## Calculated surface energy and mean nearest-neighbour distance of films with (001) faces

Calculations with PET-MAD-S 1.6, run in UPET, supplied the surface energy and mean nearest-neighbour distance of the 15 films with (001) faces collected in the table below.

| crystal | crystal structure | film | surface energy (J/m²) | mean nearest-neighbour distance (Å) |
|---|---|---|---|---|
| TiSi2(001) | Cmcm | 7.1 Å | 1.9 | 2.462 |
| Ti2N(001) | rutile | 4.6 Å | 3.0 | 1.952 |
| YWN3(001) | C2/c | 5.8 Å | 1.5 | 1.936 |
| LaNbO4(001) | I4_1/a | 8.8 Å | 0.8 | 1.954 |
| HfPdSi(001) | Pnma | 7.5 Å | 2.5 | 2.543 |
| CaMoO4(001) | I4_1/a | 11.3 Å | 0.5 | 1.875 |
| Y2Al3As2(001) | C2/m | 14.0 Å | 0.7 | 2.733 |
| CaSi(001) | Cmcm | 15.6 Å | 0.9 | 2.741 |
| BeAu(001) | P2_13 | 9.3 Å | 1.2 | 2.381 |
| In(001) | fcc | 12.0 Å | 0.4 | 3.325 |
| GeO2(001) | rutile | 7.2 Å | 2.4 | 1.823 |
| WB(001) | Cmcm | 10.9 Å | 3.5 | 2.057 |
| Ti2WGe6(001) | C222 | 6.7 Å | 1.4 | 2.620 |
| Nb2W(001) | Fmmm | 6.9 Å | 2.2 | 2.735 |
| SnF2(001) | P2_12_12_1 | 12.3 Å | 0.1 | 2.074 |

GeO2(001) has the smallest mean nearest-neighbour distance in the table (1.823 Å), and In(001) the largest (3.325 Å). Knowing the surface energy of a crystal here says little about its mean nearest-neighbour distance, as the two do not follow each other in any clear way.